The table lists the Poisson's ratio, lattice parameter a, elastic constant C12 and elastic constant C44 of 7 crystals with the antifluorite structure. All values were calculated with PET-MAD-S 1.6 in UPET.

| crystal | Poisson's ratio | a (Å) | C12 (GPa) | C44 (GPa) |
|---|---|---|---|---|
| In2Pt | 0.3849 | 6.4076 | 73.0 | 21.3 |
| Mg2Ge | 0.1745 | 6.3671 | 22.9 | 44.2 |
| Zn2Sn | 0.4165 | 6.3454 | 55.5 | 16.7 |
| Zn2Ge | 0.3415 | 5.9741 | 58.0 | 31.7 |
| Al2Pt | 0.3790 | 5.9141 | 104.6 | 33.6 |
| Zn2Si | 0.3443 | 5.8723 | 60.8 | 31.6 |
| Zn2C | 0.2928 | 5.1314 | 74.4 | 52.9 |

Of all crystals listed, Zn2Sn has the highest Poisson's ratio (0.4165). Mg2Ge has the lowest Poisson's ratio (0.1745). In this table, the Poisson's ratio mostly falls as the elastic constant C44 rises. A few crystals may depart from this. Al2Pt and Zn2Ge run against this trend. Al2Pt has the higher elastic constant C44 (33.6 GPa against 31.7 GPa). Yet its Poisson's ratio is higher, at 0.3790 against 0.3415. In the series Zn2C 0.2928, Zn2Si 0.3443, Zn2Ge 0.3415, Zn2Sn 0.4165, one element moves down its group. The Poisson's ratio does not change in one direction throughout.